**Grüneisen parameter, mean nearest-neighbour distance, entropy at 298 K and Poisson's ratio of crystals of space group P-4m2**

For 16 crystals of space group P-4m2, the following table gives the Grüneisen parameter, mean nearest-neighbour distance, entropy at 298 K and Poisson's ratio as calculated with PBEsol in VASP 6.6.1.

| crystal | Grüneisen parameter at 300 K | mean nearest-neighbour distance (Å) | entropy at 298 K (J/(K·mol of atoms)) | Poisson's ratio |
|---|---|---|---|---|
| YScPt2Sb2 | 1.792 | 2.77 | 36.5 | 0.29 |
| Li2Al2SiGe | 1.145 | 2.56 | 22.4 | 0.18 |
| ZrHfNi2Sn2 | 1.563 | 2.62 | 32.0 | 0.25 |
| GeSnPb2 | 0.396 | 2.80 | 49.5 | 0.32 |
| Li2MgZnAs2 | 1.269 | 2.60 | 28.4 | 0.20 |
| Al3InSb4 | 0.518 | 2.69 | 36.0 | 0.28 |
| Mg2NiAgSb2 | 1.716 | 2.65 | 34.6 | 0.29 |
| B2PN | 0.952 | 1.73 | 7.6 | 0.15 |
| SiGe2Pb | 0.641 | 2.51 | 36.2 | 0.27 |
| AlIn3Sb4 | 0.555 | 2.77 | 41.6 | 0.29 |
| Ge3C | 0.846 | 2.16 | 25.0 | 0.24 |
| GaBP2 | 0.723 | 2.10 | 18.4 | 0.21 |
| Sc2NiPdSb2 | 1.656 | 2.65 | 31.9 | 0.27 |
| LuYNi2Sb2 | 1.661 | 2.69 | 34.8 | 0.24 |
| GaIn3As4 | 0.660 | 2.58 | 37.8 | 0.29 |
| Ga3InAs4 | 0.732 | 2.48 | 34.7 | 0.26 |

Looking down the Poisson's ratio column, the largest value belongs to GeSnPb2 (0.32) and the smallest to B2PN (0.15). A higher Poisson's ratio mostly goes with a higher entropy at 298 K here, although the trend is not strict. Not every crystal fits, though. Mg2NiAgSb2 has a higher Poisson's ratio than SiGe2Pb (0.29 against 0.27), yet a lower entropy at 298 K (34.6 J/(K·mol of atoms) against 36.2 J/(K·mol of atoms)).